Table of density and mean nearest-neighbour distance for crystals of space group C2/m

This log entry collects the density and mean nearest-neighbour distance of 8 crystals of space group C2/m, calculated at the PBE level in SIESTA. For reference, the mean atomic mass is read off the formula rather than calculated.

\begin{tabular}{lrrr}
\hline
crystal & density (g/cm³) & mean atomic mass (u) & mean nearest-neighbour distance (Å) \\
\hline
Al8Sn3C3 & 4.00 & 43.43 & 2.18 \\
YSc6N7 & 4.51 & 32.62 & 2.24 \\
AlGaO3 & 4.60 & 28.94 & 1.83 \\
Ti5MoC6 & 5.53 & 33.95 & 2.16 \\
Hg2P3 & 6.95 & 98.82 & 2.43 \\
ZnCd3O4 & 7.73 & 58.33 & 2.26 \\
WMo5N6 & 10.20 & 62.30 & 2.17 \\
W6Mo & 17.63 & 171.28 & 2.75 \\
\hline
\end{tabular}

W6Mo has the largest mean nearest-neighbour distance of the set, 2.75 Å, while the smallest mean nearest-neighbour distance is that of AlGaO3, 1.83 Å. Sorting by mean nearest-neighbour distance roughly sorts by mean atomic mass as well, with a larger mean nearest-neighbour distance usually meaning a higher mean atomic mass. Compared with WMo5N6, YSc6N7 has a larger mean nearest-neighbour distance, 2.24 Å against 2.17 Å, and nevertheless a lower mean atomic mass, 32.62 u against 62.30 u.